### Table of change in volume per atom and distance to the site's neighbours for phosphorus-doped crystals

For 15 phosphorus-doped crystals, we calculated the change in volume per atom and distance to the site's neighbours with MACE-MPA-0, using MACE. The results are collected in the table.

| crystal | crystal structure | defect | change in volume (%) | mean distance to neighbours (Å) |
|---|---|---|---|---|
| SiGeSn2O8 | Immm | P-doped, cell of 24 atoms | 11.427 | 2.32 |
| TiO2 | Pbcn | P-doped, cell of 24 atoms | 7.279 | 2.19 |
| NbInO4 | P2/c | P-doped, cell of 24 atoms | 5.139 | 2.41 |
| SiO2 | rutile | P-doped, +1% biaxial strain in the (001) plane, cell of 24 atoms | 4.918 | 2.04 |
| AlGa2N3 | I-4m2 | P-doped, cell of 30 atoms | 4.522 | 2.22 |
| Ti2CN | R-3m | P-doped, cell of 28 atoms | 3.083 | 2.32 |
| Ta2N | CdI2 type | P-doped, cell of 27 atoms | 2.831 | 2.34 |
| TiTaC2 | R-3m | P-doped, cell of 28 atoms | 2.814 | 2.36 |
| TaSiC2 | P3m1 | P-doped, cell of 32 atoms | 2.776 | 2.34 |
| Zr3O | R-3c | P-doped, cell of 32 atoms | 1.820 | 2.49 |
| MgS | P6_3mc | P-doped, cell of 48 atoms | 0.746 | 2.51 |
| LaScTa2O8 | Cm | P-doped, cell of 24 atoms | -0.627 | 2.46 |
| Ge | diamond | P-doped, cell of 32 atoms | -0.919 | 2.41 |
| Si5Ge | P2/m | P-doped, cell of 24 atoms | -1.024 | 2.38 |
| PdSe2 | Pa-3 | P-doped, cell of 24 atoms | -1.605 | 2.44 |

In most cases, the crystals whose distance to the site's neighbours is larger are those whose change in volume per atom is smaller. Not every pair fits. Take P-doped NbInO4 (distance to the site's neighbours 2.41 Å, change in volume per atom 5.139 %) and P-doped Ta2N (distance to the site's neighbours 2.34 Å, change in volume per atom 2.831 %): P-doped NbInO4 has the larger distance to the site's neighbours, yet its change in volume per atom is larger. The largest distance to the site's neighbours in the table belongs to P-doped MgS and the smallest distance to the site's neighbours to P-doped SiO2.